This page collects the calculated formation energy and volume per atom of 11 crystals of three elements, obtained with PBEsol in VASP.

```
crystal   structure  formation energy (eV/atom)  volume per atom (Å³)
YZrHf2         Pmm2                      0.0831                23.522
Si3Ge4Sn       Pmm2                      0.0428                22.821
Sb3Se2S       P-3m1                     −0.0778                24.018
Al5CoCu          Cm                     −0.1309                14.018
HgPbSe2        R-3m                     −0.2980                25.498
GaAl3As4      P-43m                     −0.4011                22.870
Al4CoIr        Cmmm                     −0.5350                15.801
HfNbS4        P-4m2                     −1.0052                18.748
ZrPbO4     I4_1/amd                     −2.0181                13.711
BaTa3O6         R3m                     −2.3042                12.215
HfWO5        Pmn2_1                     −2.7024                14.122
```

A larger volume per atom tends to go with a higher formation energy. Compare HgPbSe2 and Si3Ge4Sn: the volume per atom of HgPbSe2 is larger (25.498 Å³ against 22.821 Å³), but its formation energy is lower (−0.2980 eV/atom against 0.0428 eV/atom). The volume per atom averages 13.349 Å³ among the 3 crystals that contain oxygen and 20.912 Å³ among the rest. HgPbSe2 tops the table in volume per atom with 25.498 Å³, while BaTa3O6 is at the bottom with 12.215 Å³.